**Calculated electron affinity, band gap and surface energy for films that contain scandium**

The table below lists the electron affinity, band gap and surface energy of 7 films that contain scandium, all calculated with PBE in VASP.

```
crystal           crystal structure    film  electron affinity (eV)  band gap (eV)  surface energy (J/m²)
Sc2TaNbO8(010)                 Cmmm   3.5 Å                     4.2            2.1                   0.86
Sc2Se3(010)                    Pnma   3.8 Å                     4.1            2.1                   0.22
ScGaN2(10-10)                  R-3m   3.6 Å                     3.6            0.6                   1.53
La2ScFeO6(11-20)              P-6m2   7.6 Å                     3.0            0.2                   0.47
Sc2GaN3(010)                   Immm   4.5 Å                     2.6            1.3                   0.83
ScAlGaN3(010)                  Imm2   8.8 Å                     2.6            1.9                   0.91
ScAlO3(001)                    C2/m  12.8 Å                     2.2            3.8                   0.91
```

The largest band gap belongs to ScAlO3(001) (3.8 eV), while La2ScFeO6(11-20) has the smallest (0.2 eV). Knowing the electron affinity of a crystal here tells us little about its band gap.